For 10 crystals of space group Cmc2_1 I ran PBE calculations in the unnamed code. The table gives the resulting band gap and volume per atom. I took the mean atomic mass from the formula, not from the calculations.

```
crystal    mean atomic mass (u)  band gap (eV)  volume per atom (Å³)
MgH2                        8.8            0.0                   9.3
Mg2GeN3                    27.2            0.0                  12.5
Zn2BeO3                    31.3            2.1                  10.2
ScGa2N3                    37.7            3.0                  12.6
B2As3                      49.3            0.0                  15.8
MgCd2O3                    49.5            0.8                  15.1
AlB2Sb3                    69.0            0.6                  21.7
ZnCd2SeS2                  72.2            1.1                  25.1
In2Te2O                   100.2            1.2                  33.6
Ge2Sb2Te                  103.3            0.0                  31.6
```

Mean band gap: 0.3 eV for the 3 crystals that contain magnesium, 1.1 eV for the rest. The band gap does not track the mean atomic mass here, as far as I can see.